A table of films with (11-20) faces and their work function, mean nearest-neighbour distance, band gap and surface energy

Below are calculated work function, mean nearest-neighbour distance, band gap and surface energy for 8 films with (11-20) faces. The calculations used PBE and ran in the unnamed plane-wave code.

```
crystal         crystal structure    film  work function (eV)  mean nearest-neighbour distance (Å)  band gap (eV)  surface energy (J/m²)
BP(11-20)                    R-3m   4.8 Å                5.43                               1.7971            0.0                  1.980
HfMoN2(11-20)               P-6m2   9.1 Å                2.91                               2.0539            0.0                  1.294
NbN(11-20)              NiAs type   4.5 Å                3.94                               2.0363            0.0                  2.460
AuPdSn2(11-20)              P-3m1   8.5 Å                4.41                               2.7472            0.0                  0.779
ZrTaN2(11-20)               P-6m2   9.2 Å                3.90                               2.1443            0.0                  2.293
Os(11-20)                     hcp  12.4 Å                4.78                               2.6385            0.0                  4.149
NiAs(11-20)             NiAs type   3.6 Å                4.61                               2.3294            0.0                  0.533
MoC(11-20)                WC type   4.4 Å                4.21                               2.0753            0.0                  3.361
```

The surface energy and the mean nearest-neighbour distance show no clear link in this table. The mean nearest-neighbour distance ranges from 1.7971 Å for BP(11-20) up to 2.7472 Å for AuPdSn2(11-20).